Band gap and ionisation energy of films with (11-20) faces

I calculated the band gap and ionisation energy of 9 films with (11-20) faces with revTPSS, running VASP, and set out the values in the table below. The atomic positions and cell shapes are those obtained by an earlier relaxation with r2SCAN.

\begin{tabular}{lrrrr}
\hline
crystal & crystal structure & film & band gap (eV) & ionisation energy (eV) \\
\hline
CdSe(11-20) & wurtzite & 6.4 Å & 1.96 & 5.88 \\
AlP(11-20) & wurtzite & 11.6 Å & 1.91 & 5.79 \\
AgHF2(11-20) & R-3m & 9.2 Å & 1.92 & 5.66 \\
Mg4Se3S(11-20) & P-6m2 & 11.1 Å & 2.55 & 5.40 \\
AlInSbP(11-20) & R3m & 8.5 Å & 1.15 & 5.12 \\
ScAl2InN4(11-20) & P3m1 & 8.3 Å & 1.54 & 4.68 \\
AlGa2In2Sb5(11-20) & R3m & 9.0 Å & 0.76 & 4.66 \\
Si3Ge2Sn(11-20) & P3m1 & 8.1 Å, H-capped & 1.19 & 4.65 \\
LiBC(11-20) & P6\_3/mmc & 8.2 Å & 1.27 & 4.48 \\
\hline
\end{tabular}

The largest band gap in the table belongs to Mg4Se3S(11-20) and the smallest to AlGa2In2Sb5(11-20). A larger band gap goes, in most cases, with a higher ionisation energy. I note an exception in Mg4Se3S(11-20) and AlP(11-20). Although Mg4Se3S(11-20) has a larger band gap (2.55 eV) than AlP(11-20) (1.91 eV), its ionisation energy of 5.40 eV is lower than the 5.79 eV found for AlP(11-20). I have separated the 3 crystals that contain indium from the rest. Their mean band gap is 1.15 eV, against 1.80 eV for the others.